**Crystals of space group R-3m: density, volume per atom and minimum direct gap**

Below are 15 crystals of space group R-3m with their density, volume per atom and minimum direct gap. Each value was computed in VASP at the PBEsol level.

| crystal | density (g/cm³) | volume per atom (Å³) | minimum direct gap (eV) |
|---|---|---|---|
| Cs4AsF | 4.439 | 39.0 | 0.49 |
| KNa4LiSb2 | 2.672 | 29.6 | 0.50 |
| CsPd2O3 | 5.934 | 18.4 | 0.67 |
| Li2Co3BiO8 | 6.034 | 10.4 | 0.75 |
| Y4InN5 | 6.442 | 13.9 | 1.10 |
| LuTlTe2 | 8.227 | 32.0 | 1.25 |
| NaBiTe2 | 6.306 | 32.1 | 1.30 |
| MgCdS2 | 4.476 | 18.6 | 1.51 |
| KBiO2 | 6.752 | 17.2 | 1.67 |
| Mg5Cd2O7 | 5.231 | 10.4 | 2.16 |
| CsLaSe2 | 5.105 | 34.9 | 2.32 |
| Ba2AgClO2 | 4.954 | 25.1 | 2.71 |
| Al6InN7 | 5.003 | 8.9 | 3.31 |
| RbYO2 | 5.121 | 16.7 | 3.73 |
| TlPF6 | 4.835 | 15.0 | 6.28 |

Plotted against the volume per atom, the density shows no clear pattern. Density follows from two numbers: mean atomic mass and volume per atom. Divide the mass in u by the volume in Å³. Multiply by 1.6605 to get g/cm³. The density is highest for LuTlTe2 and lowest for KNa4LiSb2. The two values are 8.227 g/cm³ and 2.672 g/cm³.

Calculations like these do not tell whether a crystal can actually be made. Several of the crystals here exist only on paper.